The table below lists the refractive index and band gap of 9 crystals that contain hafnium, all calculated with PBEsol in VASP 6.6.1.

```
crystal	structure	long-wavelength refractive index	band gap (eV)
HfTiO4	Cmmm	2.49	2.11
LiLaHfTiO6	F-43m	2.36	2.41
ZrHfO4	P-42_1m	2.22	3.75
HfTi3O8	C222	2.45	2.27
HfTi3O8	Cmmm	2.65	1.96
Sr2HfSnO6	P4/m	2.07	3.51
HfTi3O8	P-42m	2.68	2.45
Hf3SnO8	I-42m	2.26	3.65
ZrHfSi2O8	I-4	2.11	4.34
```

Where the band gap is larger, the refractive index is usually lower. For ZrHfO4 and Sr2HfSnO6 the rule breaks down. The band gap is 3.75 eV for ZrHfO4 and 3.51 eV for Sr2HfSnO6, while the refractive index is 2.22 for ZrHfO4 and 2.07 for Sr2HfSnO6, so the refractive index of ZrHfO4 is higher. The mean refractive index is 2.53 among the 5 crystals that contain titanium and 2.17 among the rest.